### Crystals of the Cu3Au type, density and volume per atom

I ran PET-OMat-S calculations in UPET 0.3.1 for 11 crystals of the Cu3Au type, and the table collects their density and volume per atom. I took the mean atomic mass straight from the formula, not from the calculations.

| crystal | mean atomic mass (u) | density (g/cm³) | volume per atom (Å³) |
|---|---|---|---|
| CdPt3 | 174.4 | 17.577 | 16.5 |
| AgIr3 | 171.1 | 18.742 | 15.2 |
| ZnPt3 | 162.7 | 17.833 | 15.1 |
| Nb3Sn | 99.4 | 8.666 | 19.0 |
| TiAg3 | 92.9 | 8.539 | 18.1 |
| LiIn3 | 87.8 | 6.086 | 24.0 |
| MgPd3 | 85.9 | 9.131 | 15.6 |
| ErAl3 | 62.1 | 5.422 | 19.0 |
| CoNi3 | 58.8 | 9.043 | 10.8 |
| AgP3 | 50.2 | 5.118 | 16.3 |
| Li3Sc | 16.4 | 1.284 | 21.3 |

The largest volume per atom in the table belongs to LiIn3 (24.0 Å³), the smallest to CoNi3 (10.8 Å³). I see a general tendency for a larger volume per atom to go with a lower density. One case against the trend: for Nb3Sn the volume per atom is 19.0 Å³ and the density is 8.666 g/cm³, for AgP3 the volume per atom is 16.3 Å³ and the density is 5.118 g/cm³. The larger volume per atom here comes with the higher density. Nb3Sn is denser than AgP3 even though it has the larger volume per atom. The reason is that its atoms are heavier on average, 99.4 u against 50.2 u. Density is the mean atomic mass divided by the volume per atom, so the heavier atoms outweigh the extra room.